# Calculated work function and mean nearest-neighbour distance for films with (010) faces

Listed below are 12 films with (010) faces with their work function and mean nearest-neighbour distance, all calculated in the unnamed plane-wave code with r2SCAN.

```
crystal	crystal structure	film	work function (eV)	mean nearest-neighbour distance (Å)
TiSi(010)	Cmmm	10.5 Å	3.6	2.639
FeAsSe(010)	P2_1/c	14.5 Å	4.7	2.304
Al3Cu(010)	C2/m	8.4 Å	4.1	2.593
Ni3Ag2Sn2(010)	Cm	6.0 Å	4.4	2.508
Ti2SiC(010)	Pmc2_1	9.4 Å	4.3	2.186
Fe2CoNi3B6(010)	–	9 Å, Co at the surface	5.2	1.922
TaNbP2(010)	Pc	4.7 Å	4.6	2.481
AuPdSn8(010)	–	12 Å, Sn at the surface	4.1	2.796
NbWO4(010)	Cmmm	7.0 Å	5.2	1.948
Nb2VSn(010)	Ama2	11.0 Å	4.5	2.584
Cu2SnTe3(010)	Imm2	12.9 Å	4.5	2.574
GaInN2(010)	R-3m	7.9 Å	4.5	2.088
```

For the 3 crystals that contain niobium, the mean work function comes to 4.8 eV. For the others it comes to 4.4 eV. A larger mean nearest-neighbour distance mostly goes with a smaller work function. One exception is Nb2VSn(010). It has a larger mean nearest-neighbour distance than Ti2SiC(010), 2.584 Å against 2.186 Å, but a larger work function, 4.5 eV against 4.3 eV.